We calculated volume per atom and density for 13 crystals that contain niobium. The method was PET-OMAD-S, and the program was UPET. No calculation was needed for the mean atomic mass. The formula gives it. Whether all of these crystals can be made is not shown by the calculations. Some exist only on paper.

| crystal | volume per atom (Å³) | density (g/cm³) | mean atomic mass (u) |
|---|---|---|---|
| NbW6 (Fmmm) | 15.9 | 17.81 | 170.8 |
| TaNbW2 (P2/m) | 16.5 | 16.12 | 160.4 |
| Ta3Nb2VN6 (P-6) | 10.9 | 10.95 | 72.0 |
| TaNb3Ni8 (P3m1) | 12.5 | 10.27 | 77.4 |
| TaNbB2 (P4/mmm) | 12.0 | 10.23 | 73.9 |
| HfNb2CN2 (I4/mmm) | 11.0 | 10.14 | 67.4 |
| TaNbAsP (Pmm2) | 16.3 | 9.66 | 94.9 |
| ZrNb3N4 (Pm-3m) | 10.8 | 8.21 | 53.2 |
| Nb5Ga13 (Cmmm) | 15.7 | 8.08 | 76.2 |
| ZrTiNb4N6 (C2) | 10.5 | 7.82 | 49.6 |
| Nb5N6 (P6_3/mcm) | 10.9 | 7.59 | 49.9 |
| ZrNb2C3 (P-3m1) | 11.5 | 7.52 | 52.2 |
| TaNb2VO10 (Cm) | 13.2 | 5.20 | 41.3 |

On the whole, the volume per atom follows the mean atomic mass upward. One exception involves Ta3Nb2VN6 and TaNb2VO10. Of the two, Ta3Nb2VN6 has the higher mean atomic mass, 72.0 u to 41.3 u. Its volume per atom, at 10.9 Å³, is smaller than the 13.2 Å³ of TaNb2VO10.

The mean atomic mass hardly separates TaNb3Ni8 (77.4 u) from Nb5Ga13 (76.2 u). The volume per atom does, at 12.5 Å³ and 15.7 Å³. For the volume per atom, ZrTiNb4N6 marks the low end of the table and TaNbW2 the high end.